**Computed maximum atomic spin moment, distance to the site's neighbours and maximum gap near the Fermi level for point defects in crystals that contain tungsten**

For 9 point defects in crystals that contain tungsten, the maximum atomic spin moment, distance to the site's neighbours and maximum gap near the Fermi level were computed with r2SCAN in the unnamed code, and the results appear in the table.

| crystal | crystal structure | defect | max. spin moment of an atom (μB) | mean distance to neighbours (Å) | max. gap near the Fermi level (eV) |
|---|---|---|---|---|---|
| BaWO4 | I4_1/a | Cs-doped, cell of 24 atoms | 0.122 | 2.954 | 5.0 |
| W3MoO12 | P4 | V-doped, cell of 32 atoms | 0.179 | 1.814 | 0.5 |
| Mg3WN4 | Pmn2_1 | Ta-doped, cell of 32 atoms | 0.200 | 1.940 | 3.9 |
| WO3 | P6/mmm | Sc-doped, cell of 24 atoms | 0.287 | 2.050 | 0.6 |
| BaCaW2O8 | I-4 | In-doped, cell of 48 atoms | 0.308 | 2.575 | 2.1 |
| ZnWO4 | P2/c | P-doped, cell of 24 atoms | 0.318 | 2.252 | 1.2 |
| WMoO6 | P4cc | N-doped, cell of 32 atoms | 0.538 | 1.799 | 0.6 |
| SrWO4 | I4_1/a | N-doped, cell of 24 atoms | 0.551 | 1.854 | 2.9 |
| WSnO5 | Cm | In-doped, cell of 42 atoms | 0.827 | 2.161 | 1.6 |

No clear link between the distance to the site's neighbours and the maximum atomic spin moment emerged from these values. Among these crystals, In-doped WSnO5 had the largest maximum atomic spin moment, at 0.827 μB, and Cs-doped BaWO4 the smallest, at 0.122 μB.